**Formation energy, density and mean nearest-neighbour distance of crystals that contain selenium from calculation**

In what follows, 12 crystals that contain selenium are compared by their formation energy, density and mean nearest-neighbour distance, all calculated with PBE in VASP 6.6.1.

```
crystal,formation energy (eV/atom),density (g/cm³),mean nearest-neighbour distance (Å)
CdPb4Te2Se3 (Cm),-0.468,7.756,3.0815
Cd7Te6Se (R-3m),-0.300,6.915,3.0198
InAgSe (P4/mmm),0.045,5.747,2.8004
Ta2Se5 (Pmm2),-0.365,6.749,2.4793
Cd4Te2SeS (R3m),-0.510,5.301,2.7022
CdSeO4 (Cmcm),-0.857,4.634,1.7749
Ga4Tl4Te6SeS (Amm2),-0.411,6.596,2.7571
NiPtSe2 (P-3m1),-0.144,9.877,2.5781
ZnCdSe2 (R3m),-0.640,5.222,2.5363
MgNiSe2 (Cm),-0.602,4.443,2.4054
Hg6Te4SeS (C222),-0.150,7.411,2.7651
ZnCdSeS (Cm),-0.672,4.839,2.4464
```

Of the crystals listed, CdPb4Te2Se3 has the largest mean nearest-neighbour distance, 3.0815 Å, and CdSeO4 the smallest, 1.7749 Å. Where the density is higher, the mean nearest-neighbour distance is usually larger too. An exception appears with NiPtSe2 and InAgSe. Although NiPtSe2 has the higher density (9.877 g/cm³ against 5.747 g/cm³), its mean nearest-neighbour distance of 2.5781 Å is smaller than the 2.8004 Å of InAgSe. Calculations of this kind do not show whether all of these crystals can be made, and some of them exist only on paper.